For 6 crystals with the bcc structure, we calculated the Debye temperature and lattice parameter a with PBEsol, running CP2K 2026.2. Here is what came out.

| crystal | elastic Debye temperature (K) | a (Å) |
|---|---|---|
| W | 381.41 | 3.1554 |
| Fe | 507.83 | 2.8014 |
| Mo | 471.05 | 3.1429 |
| Nb | 245.55 | 3.2831 |
| Ta | 261.03 | 3.2826 |
| Cr | 625.73 | 2.8127 |

Where the Debye temperature is higher, the lattice parameter a is usually smaller. A case that breaks the pattern is Cr next to Fe. Its Debye temperature is higher, 625.73 K compared with 507.83 K, and still its lattice parameter a is larger, 2.8127 Å compared with 2.8014 Å. Nb comes out on top for lattice parameter a with 3.2831 Å, while Fe sits at the bottom with 2.8014 Å.